Calculated band gaps of crystals of space group I-4

This entry collects band gaps for 10 crystals of space group I-4. The values come from HSE06@PBE calculations carried out in GPAW 26.7.0. The geometries come from an earlier relaxation with PBEsol. The mean atomic mass column is derived from the formula, not from the calculations.

| crystal | band gap (eV) | mean atomic mass (u) |
|---|---|---|
| BPO4 | 9.4 | 17.6 |
| ZnCdC4S4N4 | 4.8 | 29.3 |
| InPS4 | 3.4 | 45.7 |
| HfGe5N8 | 2.8 | 46.7 |
| SrW2PbO8 | 4.7 | 65.9 |
| GaInAg2S4 | 1.7 | 66.1 |
| WMoPb2O8 | 4.0 | 68.5 |
| NaLaAu4O8 | 3.2 | 77.0 |
| Cd4HgTe5 | 1.1 | 128.8 |
| In2HgTe4 | 1.1 | 134.4 |

Splitting the table, the 4 crystals that contain oxygen give a mean band gap of 5.3 eV, while the others give 2.5 eV. There is a broad tendency for the band gap to fall as the mean atomic mass rises, with some exceptions. The tendency does not hold for WMoPb2O8 and HfGe5N8. Although WMoPb2O8 has a higher mean atomic mass (68.5 u, against 46.7 u for HfGe5N8), its band gap of 4.0 eV is larger than the 2.8 eV of HfGe5N8. Comparing SrW2PbO8 with InPS4 gives a further exception. Although the mean atomic mass is higher for SrW2PbO8 (65.9 u) than for InPS4 (45.7 u), the band gap of SrW2PbO8 (4.7 eV) is larger than that of InPS4 (3.4 eV).